# Table of distance to the site's neighbours, change in volume per atom and substitution energy: beryllium-doped crystals

The table lists 7 beryllium-doped crystals with their distance to the site's neighbours, change in volume per atom and substitution energy, all calculated with SevenNet-0 in SevenNet.

```
crystal,crystal structure,defect,mean distance to neighbours (Å),change in volume (%),substitution energy (eV)
Al2AsP,P-3m1,"Be-doped, cell of 48 atoms",2.609,-0.71,0.94
Cu2ZnSnS4,I-42m,"Be-doped, cell of 32 atoms",2.150,-3.69,-0.67
AlGaAsN,P3m1,"Be-doped, −1% biaxial strain in the (0001) plane, cell of 36 atoms",1.621,-0.87,-0.42
MgCuAs,P4/nmm,"Be-doped, cell of 24 atoms",2.713,-0.86,0.38
GaAs,Pa-3,"Be-doped, cell of 64 atoms",2.336,-1.08,0.31
GaSb,zinc blende,"Be-doped, cell of 32 atoms",2.528,-1.67,0.35
ZnO,wurtzite,"Be-doped, cell of 36 atoms",1.722,-2.96,-2.11
```

Sorting by distance to the site's neighbours roughly sorts by substitution energy as well, in the same direction. Be-doped Cu2ZnSnS4 and Be-doped AlGaAsN go the other way. Although the distance to the site's neighbours of Be-doped Cu2ZnSnS4 is larger (2.150 Å versus 1.621 Å), its substitution energy of −0.67 eV is lower than the −0.42 eV found for Be-doped AlGaAsN.

The substitution energy is highest for Be-doped Al2AsP (0.94 eV) and lowest for Be-doped ZnO (−2.11 eV). Split by whether they contain arsenic, the crystals give mean substitution energies of 0.30 eV (the 4 that do) and −0.81 eV (the rest). The energies listed are for neutral defects, where atoms are exchanged with the pure elements.